Band gap and volume per atom of crystals that contain cadmium

Here we look at 9 crystals that contain cadmium. For each one, the band gap and volume per atom were calculated with PBEsol, using SIESTA.

```
crystal               band gap (eV)  volume per atom (Å³)
CdP2 (Pna2_1)                   1.4                 22.69
CdCu2GeSe4 (I-42m)              0.0                 22.98
ZnCdO2 (R3m)                    0.0                 13.93
Cd2Cu (antifluorite)            0.0                 19.39
Na6CdBr8 (Fm-3m)                3.5                 27.72
CdHg4Te5 (I-4m2)                0.0                 35.33
CdCu2SnSe4 (I-42m)              0.0                 24.33
CdHg4Se5 (I-4m2)                0.0                 29.54
Cd4HgS5 (R3m)                   0.7                 25.21
```

The largest volume per atom in this table is that of CdHg4Te5, 35.33 Å³, while the smallest is that of ZnCdO2, 13.93 Å³. For these crystals, the band gap and the volume per atom do not appear to be related in any clear way. The mean volume per atom is 30.03 Å³ for the 3 crystals that contain mercury, and 21.84 Å³ for those that do not.